Using PBEsol as implemented in GPAW, the maximum atomic spin moment, formation energy and Fermi velocity of 6 crystals of the NiAs type were calculated. The results are shown below.

```
crystal,max. spin moment of an atom (μB),formation energy (eV/atom),mean Fermi velocity (×10⁵ m/s)
CoAg,1.806,0.4511,3.2
CoPd,1.937,0.1098,3.3
CoRh,1.776,0.0850,3.0
CoPt,1.910,-0.0044,3.6
FeSb,1.194,-0.0476,3.2
MnSi,0.157,-0.3993,3.0
```

Crystals with a larger maximum atomic spin moment mostly also have a higher Fermi velocity. For CoPd (maximum atomic spin moment 1.937 μB, Fermi velocity 3.3 ×10⁵ m/s) and CoPt (maximum atomic spin moment 1.910 μB, Fermi velocity 3.6 ×10⁵ m/s), the tendency fails: the larger maximum atomic spin moment belongs to CoPd, yet its Fermi velocity is lower.